### Calculated surface energy and ionisation energy of films that contain hydrogen

I've put the surface energy and ionisation energy of 7 films that contain hydrogen into the table below. The figures come from PBEsol calculations run in GPAW.

\begin{tabular}{lrrrr}
\hline
crystal & crystal structure & film & surface energy (J/m²) & ionisation energy (eV) \\
\hline
KH(001) & rock salt & 11.2 Å & 0.149 & 3.8 \\
Ba2HF3(11-20) & R3m & 8.7 Å & 0.429 & 4.1 \\
SrHBr(100) & P4/nmm & 6.3 Å & 0.552 & 5.1 \\
SrCaH4(010) & Pmc2\_1 & 20.8 Å & 0.704 & 3.9 \\
Ca2HN(10-10) & P-3m1 & 9.0 Å & 0.840 & 2.6 \\
BaAlSiH(11-20) & P3m1 & 4.3 Å & 0.916 & 3.7 \\
YHSe(11-20) & P-6m2 & 9.5 Å & 1.239 & 4.8 \\
\hline
\end{tabular}

The ionisation energy is highest for SrHBr(100), at 5.1 eV, and lowest for Ca2HN(10-10), at 2.6 eV. The surface energy does not follow the ionisation energy in any clear way in this set.